Each row is one of 7 crystals of space group R-3m that contain bromine, and the columns give its volume per atom, effective hole mass and density as calculated with PBE using VASP.

| crystal | volume per atom (Å³) | hole mass (mₑ) | density (g/cm³) |
|---|---|---|---|
| Li4BrCl3 | 17.989 | 0.892 | 2.47 |
| CsKBr2 | 43.798 | 1.488 | 3.15 |
| Cs4NbGaBr12 | 39.264 | 2.425 | 3.88 |
| SrMgBr4 | 30.713 | 1.203 | 3.89 |
| Li4AgBr5 | 21.849 | 1.458 | 4.07 |
| NaInBr4 | 30.488 | 2.209 | 4.15 |
| Mn2PBr | 18.831 | 0.649 | 4.87 |

The effective hole mass ranges from 0.649 mₑ for Mn2PBr up to 2.425 mₑ for Cs4NbGaBr12. In most cases a crystal with a larger effective hole mass than another also has a larger volume per atom. Not every pair follows this. For Li4BrCl3 and Mn2PBr the effective hole mass is 0.892 mₑ and 0.649 mₑ, and the volume per atom is 17.989 Å³ and 18.831 Å³, so Li4BrCl3 has the larger effective hole mass but the smaller volume per atom.